Using PET-OMat-S in UPET, we calculated the lattice thermal conductivity at 300 K, elastic constant C11 and bulk modulus of 10 crystals of space group I-4, and the results are collected in the table below. The mean atomic mass needs no calculation of this kind, as it follows from the formula alone.

\begin{tabular}{lrrrr}
\hline
crystal & lattice thermal conductivity at 300 K (W/(m K)) & C11 (GPa) & bulk modulus (GPa) & mean atomic mass (u) \\
\hline
GaCuHg2S4 & 1 & 80.4 & 60.32 & 82.84 \\
GaCuHg2Te4 & 1 & 54.5 & 39.69 & 130.61 \\
GaCuHg2Se4 & 1 & 66.3 & 50.13 & 106.29 \\
Sc2AlGaN4 & 37 & 212.4 & 154.51 & 30.33 \\
BPO4 & 48 & 154.4 & 60.24 & 17.63 \\
Al2GaBN4 & 56 & 348.9 & 215.79 & 23.82 \\
ScAl2GaN4 & 41 & 237.0 & 166.47 & 28.08 \\
LiBePS4 & 7 & 63.7 & 36.36 & 25.02 \\
LiSnBO4 & 8 & 140.8 & 76.97 & 28.64 \\
ZnCu2GeSe4 & 5 & 84.2 & 60.77 & 72.62 \\
\hline
\end{tabular}

The bulk modulus spans the range from 36.36 GPa for LiBePS4 to 215.79 GPa for Al2GaBN4. The bulk modulus and the elastic constant C11 move together for most of these crystals, a higher bulk modulus generally coming with a higher elastic constant C11.

The comparison of ZnCu2GeSe4 with BPO4 goes against the trend. With 60.77 GPa to 60.24 GPa, ZnCu2GeSe4 has the higher bulk modulus, but with 84.2 GPa to 154.4 GPa, its elastic constant C11 is the lower of the two. Moving one element down its group, the bulk modulus falls at every step: GaCuHg2S4 60.32 GPa, GaCuHg2Se4 50.13 GPa, GaCuHg2Te4 39.69 GPa.